# Computed band gap and effective electron mass across crystals that contain oxygen

Calculated values of band gap and effective electron mass are given for 15 crystals that contain oxygen. The calculations used LDA in FLEUR. Before the calculations, the structures were relaxed using PBE. The mean atomic mass is not a calculated result but follows from the formula.

```
crystal                    mean atomic mass (u)  band gap (eV)  electron mass (mₑ)
Cu2O (Pn-3m)                                 48            0.5               0.923
LaYGa2O6 (P4/mmm)                            46            2.9               0.561
SrTiO3 (cubic perovskite)                    37            1.7               0.552
BaO (rock salt)                              77            2.0               0.508
YGaO3 (R-3c)                                 41            3.6               0.498
ScGaO3 (R32)                                 33            3.5               0.418
LiAsO2 (R-3m)                                28            1.0               0.414
LaTaPb2O6 (C2/m)                             83            1.9               0.361
MgO (rock salt)                              20            4.4               0.339
ZnAl4CdO8 (F-43m)                            30            3.0               0.315
TiSnPb2O6 (Fm-3m)                            68            2.5               0.294
Sr4P2O (I4/mmm)                              61            1.1               0.277
PbZrO3 (cubic perovskite)                    69            2.2               0.272
Mg3ZnO4 (Pm-3m)                              25            2.1               0.267
Mg3HgO4 (Cmmm)                               42            0.6               0.210
```

Values of effective electron mass range from 0.210 mₑ for Mg3HgO4 to 0.923 mₑ for Cu2O. Sorting by effective electron mass does not bring the mean atomic mass into any clear order.